Table of defect formation energy and maximum shift of a host atom: point defects in crystals that contain sulfur

Calculated with MACE-MPA-0 in MACE, the defect formation energy and maximum shift of a host atom of 18 point defects in crystals that contain sulfur are collected in the table below.

```json
[
  {"crystal": "MgCdS2", "crystal structure": "R-3m", "defect": "Mg-on-Cd antisite, cell of 28 atoms", "defect formation energy (eV)": -1.866, "max. shift of a host atom (Å)": 0.068},
  {"crystal": "CdZnS2", "crystal structure": "P-4m2", "defect": "O interstitial, cell of 33 atoms", "defect formation energy (eV)": -0.243, "max. shift of a host atom (Å)": 0.647},
  {"crystal": "Mg2Hg3Te4S", "crystal structure": "Cm", "defect": "S-on-Te antisite (site 2 of 4), cell of 30 atoms", "defect formation energy (eV)": -0.052, "max. shift of a host atom (Å)": 0.346},
  {"crystal": "Ag5PS4Cl2", "crystal structure": "Amm2", "defect": "Ag vacancy (3-fold site), cell of 35 atoms", "defect formation energy (eV)": 0.118, "max. shift of a host atom (Å)": 0.873},
  {"crystal": "MgZnS2", "crystal structure": "P-4m2", "defect": "He interstitial, +1.5% biaxial strain in the (001) plane, cell of 33 atoms", "defect formation energy (eV)": 0.322, "max. shift of a host atom (Å)": 0.021},
  {"crystal": "ZrSnS4", "crystal structure": "Imma", "defect": "Sn-on-S antisite (next to 2 Sn and 1 Zr), cell of 24 atoms", "defect formation energy (eV)": 0.323, "max. shift of a host atom (Å)": 0.541},
  {"crystal": "Zn3CdS4", "crystal structure": "P3m1", "defect": "Cd-on-Zn antisite (site 1 of 3), cell of 32 atoms", "defect formation energy (eV)": 0.426, "max. shift of a host atom (Å)": 0.157},
  {"crystal": "Zr2HfSnS8", "crystal structure": "C2/m", "defect": "S interstitial, cell of 25 atoms", "defect formation energy (eV)": 0.550, "max. shift of a host atom (Å)": 1.083},
  {"crystal": "Zn3Hg2S5", "crystal structure": "R3m", "defect": "H interstitial, cell of 31 atoms", "defect formation energy (eV)": 0.757, "max. shift of a host atom (Å)": 0.847},
  {"crystal": "Y2Se2S", "crystal structure": "P-6m2", "defect": "Se-on-S antisite, −1% biaxial strain in the (0001) plane, cell of 35 atoms", "defect formation energy (eV)": 0.929, "max. shift of a host atom (Å)": 0.214},
  {"crystal": "NiSbS", "crystal structure": "P2_13", "defect": "Sb-on-S antisite, cell of 24 atoms", "defect formation energy (eV)": 1.014, "max. shift of a host atom (Å)": 0.132},
  {"crystal": "Cd2SeSO8", "crystal structure": "Pm", "defect": "O vacancy (site 2 of 6), cell of 23 atoms", "defect formation energy (eV)": 1.233, "max. shift of a host atom (Å)": 0.377},
  {"crystal": "Zr2CS", "crystal structure": "P6_3/mmc", "defect": "C-on-S antisite, cell of 32 atoms", "defect formation energy (eV)": 3.398, "max. shift of a host atom (Å)": 0.149},
  {"crystal": "Zn3SeS2", "crystal structure": "R3m", "defect": "Se vacancy, cell of 23 atoms", "defect formation energy (eV)": 3.484, "max. shift of a host atom (Å)": 0.548},
  {"crystal": "Al2CS", "crystal structure": "R-3m", "defect": "S-on-Al antisite, cell of 28 atoms", "defect formation energy (eV)": 3.642, "max. shift of a host atom (Å)": 0.117},
  {"crystal": "Y2ZnS4", "crystal structure": "spinel", "defect": "S vacancy, cell of 27 atoms", "defect formation energy (eV)": 3.867, "max. shift of a host atom (Å)": 1.260},
  {"crystal": "Be5SO4", "crystal structure": "R3m", "defect": "Be vacancy (site 1 of 5), cell of 39 atoms", "defect formation energy (eV)": 4.417, "max. shift of a host atom (Å)": 0.208},
  {"crystal": "MgS", "crystal structure": "wurtzite", "defect": "Mg interstitial, +1.6% biaxial strain in the (0001) plane, cell of 37 atoms", "defect formation energy (eV)": 4.508, "max. shift of a host atom (Å)": 0.258}
]
```

The maximum shift of a host atom and the defect formation energy vary here without an evident connection. The energies describe neutral defects, with atoms exchanged with the pure elements.